For 7 crystals of three elements, I calculated the elastic constant C13 and Debye temperature with SevenNet-l3i5 in SevenNet 0.13.0. The results are in the table below.

```
crystal,structure,C13 (GPa),elastic Debye temperature (K)
YInP2,P4/mmm,49.9,286.46
ScInO3,R32,111.7,491.98
Al3NiPt,P3m1,107.2,349.07
CoCu5Sn6,R-3,60.5,193.03
Y4Sb2S3,P-6m2,38.2,208.18
TiGeC2,P3m1,130.2,504.80
Ta2Co9W,P-3m1,185.0,421.65
```

The Debye temperature ranges from 193.03 K for CoCu5Sn6 to 504.80 K for TiGeC2. Crystals with a higher Debye temperature tend, on the whole, to have a higher elastic constant C13 as well. An exception can be seen in YInP2, whose Debye temperature (286.46 K) is higher than that of CoCu5Sn6 (193.03 K), while its elastic constant C13 (49.9 GPa) is lower than that of CoCu5Sn6 (60.5 GPa).